## Maximum zone-centre phonon frequency without LO shift, lattice parameter a and electronic permittivity for a set of crystals of space group P6_3/mmc

For each of 10 crystals of space group P6_3/mmc the table gives maximum zone-centre phonon frequency without LO shift, lattice parameter a and electronic permittivity from LDA calculations run in the unnamed plane-wave code.

```
crystal,"max. phonon at Γ, no LO shift (cm⁻¹)",a (Å),electronic relative permittivity
AlInO3,780,3.2239,3.93
ScInO3,655,3.3951,4.67
WSe2,310,3.2500,12.90
Zr2SN2,642,3.5713,9.82
LiGaO2,965,2.9569,3.56
GaInO3,671,3.2924,4.48
ScAlO3,802,3.1899,4.08
GaAgO2,712,2.9484,6.37
GaCuO2,778,2.9356,5.99
AlCuS2,508,3.4880,7.21
```

A higher electronic permittivity generally goes with a lower maximum zone-centre phonon frequency without LO shift here, though not in every case. Not every pair fits. Although the electronic permittivity of GaAgO2 is higher than that of ScInO3 (6.37, 4.67), its maximum zone-centre phonon frequency without LO shift, 712 cm⁻¹, is higher than the 655 cm⁻¹ of ScInO3. If the table is split, the 7 crystals that contain oxygen come to a mean electronic permittivity of 4.73, the rest to 9.98. Of all entries, WSe2 reaches the highest electronic permittivity, 12.90, while LiGaO2 has the lowest electronic permittivity, 3.56.